Using Quantum ESPRESSO 7.5 at the PBE level, the maximum gap near the Fermi level and distance to the site's neighbours were worked out for 7 point defects in crystals that contain selenium, as the table shows.

\begin{tabular}{lrrrr}
\hline
crystal & crystal structure & defect & max. gap near the Fermi level (eV) & mean distance to neighbours (Å) \\
\hline
Zn2SeS & P3m1 & 12.5\% Li & 1.77 & 2.4217 \\
MoSeS & – & 8.33\% Cl, sheet & 1.42 & 2.5051 \\
Y2MgSe4 & spinel & 12.5\% Hf & 1.25 & 2.7287 \\
SrAgSeF & P4/nmm & 12.5\% As & 0.76 & 2.6672 \\
Zn3Cd2SeS4 & R3m & Br-doped, cell of 30 atoms & 0.48 & 2.7540 \\
MgCd2Te2Se & P3m1 & Cl-doped, cell of 24 atoms & 0.42 & 2.8925 \\
Sc4Te2Se3S & – & Br-doped, sheet, cell of 20 atoms & 0.31 & 2.7709 \\
\hline
\end{tabular}

Among these crystals, Zn2SeS with 12.5% Li had the largest maximum gap near the Fermi level, at 1.77 eV, and Br-doped Sc4Te2Se3S the smallest, at 0.31 eV. The distance to the site's neighbours and the maximum gap near the Fermi level tended to move in opposite directions in this table. The tendency did not hold for Y2MgSe4 with 12.5% Hf and SrAgSeF with 12.5% As. Although Y2MgSe4 with 12.5% Hf had the larger distance to the site's neighbours, 2.7287 Å against 2.6672 Å, its maximum gap near the Fermi level was larger (1.25 eV against 0.76 eV).